A table of 14 crystals that contain germanium is given below, with the formation energy and effective electron mass of each. These quantities were computed with PW91, and SIESTA 5.4.2 was used for the calculations.

```
crystal     structure  formation energy (eV/atom)  electron mass (mₑ)
Ba4GeTe4Se        R3m                      -1.558               0.347
Li4SiGeO6          Cm                      -2.229               0.584
GeSe4C             Cc                       0.289               1.254
Si9Ge           I-4m2                       0.007               0.268
Sr4GeTe4Se        R3m                      -1.536               0.271
HfGeSn2O8        Immm                      -1.986               0.216
WGeO5            I4mm                      -1.662               1.221
GeC2O6           C222                      -0.829               0.744
Si5GeN8           I-4                      -0.948               0.702
ZrGeO4           Cmmm                      -2.436               0.325
ZrSi2GeO8          C2                      -2.489               0.713
Mg2Zn2GeO5        R3m                      -1.777               0.273
Si2GeCO8           C2                      -1.871               0.692
Ba2GePbF12       C2/m                      -2.978               1.349
```

If the formation energy and the effective electron mass of the crystals are compared, no clear pattern is found. The smallest effective electron mass in this set, 0.216 mₑ, belongs to HfGeSn2O8, and the largest effective electron mass, 1.349 mₑ, belongs to Ba2GePbF12.

Whether all of these crystals can be made is not shown by calculations of this kind, and some of them exist only on paper.